## Elastic constant C12, Poisson's ratio and maximum zone-centre phonon frequency without LO shift of crystals of space group I-4 that contain oxygen

The table we put together listed the elastic constant C12, Poisson's ratio and maximum zone-centre phonon frequency without LO shift of 10 crystals of space group I-4 that contain oxygen, all calculated with r2SCAN in the unnamed code.

```
crystal    C12 (GPa)  Poisson's ratio  max. phonon at Γ, no LO shift (cm⁻¹)
BPO4          -38.87             0.12                                  1128
AlPO4         -28.34             0.10                                  1117
BeSO4         -22.07             0.12                                  1136
BeSeO4        -12.35             0.16                                   906
BeTeO4        -10.15             0.19                                   845
GaPO4          -9.92             0.20                                  1063
ScAsO4         -9.06             0.22                                   974
ScSbO4         -7.18             0.22                                   916
Ga2CdO4        87.42             0.35                                   744
ZrHfGe2O8     181.45             0.31                                   797
```

BeSO4 stood out with the highest maximum zone-centre phonon frequency without LO shift of the set, 1136 cm⁻¹, and Ga2CdO4 with the lowest maximum zone-centre phonon frequency without LO shift, 744 cm⁻¹. There was a rough trend the other way round: a higher maximum zone-centre phonon frequency without LO shift tended to come with a lower Poisson's ratio. An exception we marked was ScAsO4. Its maximum zone-centre phonon frequency without LO shift of 974 cm⁻¹ was higher than the 845 cm⁻¹ of BeTeO4, but its Poisson's ratio of 0.22 came out higher than the 0.19 of BeTeO4. Another case like that was GaPO4 versus BeSeO4. The maximum zone-centre phonon frequency without LO shift of GaPO4 came out at 1063 cm⁻¹ and that of BeSeO4 at 906 cm⁻¹, so GaPO4 was ahead there, but the Poisson's ratio of GaPO4 was higher at 0.20, compared with 0.16 for BeSeO4. Going down the group in the series BeSO4 1136 cm⁻¹, BeSeO4 906 cm⁻¹, BeTeO4 845 cm⁻¹, the maximum zone-centre phonon frequency without LO shift fell at every step. The 3 crystals that contain phosphorus had a mean maximum zone-centre phonon frequency without LO shift of 1103 cm⁻¹, compared with 903 cm⁻¹ for the others.